# Formation energy and degree of spin polarisation near the Fermi level of crystals of space group I4/mmm

The table below lists the formation energy and degree of spin polarisation near the Fermi level of 10 crystals of space group I4/mmm, all calculated with PBEsol in Quantum ESPRESSO.

| crystal | formation energy (eV/atom) | degree of spin polarisation (%) |
|---|---|---|
| Nb2VN3 | -1.17 | 11.88 |
| Co4Ir | 0.07 | 36.24 |
| Sr2RuS2O2 | -1.73 | 28.38 |
| Nb2CrN3 | -0.98 | 11.21 |
| Fe4Ni3Pt | -0.10 | 40.14 |
| Ni2Pt | -0.03 | 69.76 |
| MnFe4 | 0.04 | 44.95 |
| VAl2 | -0.06 | 24.05 |
| Ni2Cu2Rh | 0.09 | 52.73 |
| Hf2Nb2CrN5 | -1.35 | 14.10 |

When we compare the degree of spin polarisation near the Fermi level with the formation energy, we see that a higher degree of spin polarisation near the Fermi level usually comes with a higher formation energy. Sr2RuS2O2 and Nb2CrN3 depart from this pattern. The degree of spin polarisation near the Fermi level is higher for Sr2RuS2O2 (28.38 %) than for Nb2CrN3 (11.21 %), yet the formation energy of Sr2RuS2O2, at -1.73 eV/atom, is lower than the -0.98 eV/atom found for Nb2CrN3. The highest formation energy we found belongs to Ni2Cu2Rh, at 0.09 eV/atom. The lowest belongs to Sr2RuS2O2, at -1.73 eV/atom.